**Crystals of four elements and their degree of spin polarisation near the Fermi level and net spin moment per atom**

Using VASP 6.6.1 at the r2SCAN level, we obtain the degree of spin polarisation near the Fermi level and net spin moment per atom for 16 crystals of four elements. The table below summarizes them. We take the crystal structures from relaxations carried out beforehand with LDA. The mean atomic mass does not come from the calculations. It follows directly from the formula.

| crystal | mean atomic mass (u) | degree of spin polarisation (%) | net moment per atom (μB) |
|---|---|---|---|
| TaMnAlRu (F-43m) | 90.98 | 96.43 | 0.249 |
| InCoCuPd (F-43m) | 85.93 | 36.31 | 0.455 |
| CoGeBi2O6 (R3) | 64.55 | 100.00 | 0.300 |
| Cs2TlNiF6 (Fm-3m) | 64.29 | 99.78 | 0.100 |
| Mn6GaAgN2 (Fm-3m) | 53.52 | 31.70 | 1.819 |
| VMn2AuO4 (Pmmm) | 52.72 | 58.10 | 1.452 |
| TiMn2AuO4 (Pmmm) | 52.34 | 71.63 | 1.173 |
| BaVCdO4 (I4mm) | 52.10 | 98.10 | 0.143 |
| EuSiCO (P3m1) | 52.01 | 65.58 | 1.528 |
| CsKMoF6 (F-43m) | 42.44 | 100.00 | 0.222 |
| MnZn3Be3Co (P-4m2) | 42.13 | 19.95 | 0.444 |
| AuRuC2O6 (R-3) | 41.81 | 95.01 | 0.102 |
| BaCaVO4 (I4mm) | 41.76 | 94.37 | 0.142 |
| HfTiVO6 (P3m1) | 41.48 | 100.00 | 0.111 |
| Sr2FeCoO6 (Fm-3m) | 38.60 | 64.99 | 0.597 |
| MnAuC2O6 (R-3) | 37.19 | 100.00 | 0.400 |

Consider EuSiCO and Sr2FeCoO6. Their degree of spin polarisation near the Fermi level nearly coincides at 65.58 % and 64.99 %, while the net spin moment per atom takes the distinct values 1.528 μB and 0.597 μB. The table shows a general tendency for the net spin moment per atom to drop as the degree of spin polarisation near the Fermi level grows.

CoGeBi2O6 and AuRuC2O6 depart from the trend. With a degree of spin polarisation near the Fermi level of 100.00 %, CoGeBi2O6 exceeds AuRuC2O6 (95.01 %), yet the net spin moment per atom of CoGeBi2O6, 0.300 μB, is larger than that of AuRuC2O6, 0.102 μB. The 4 crystals that contain cobalt have a mean degree of spin polarisation near the Fermi level of 55.31 %, the others one of 84.22 %.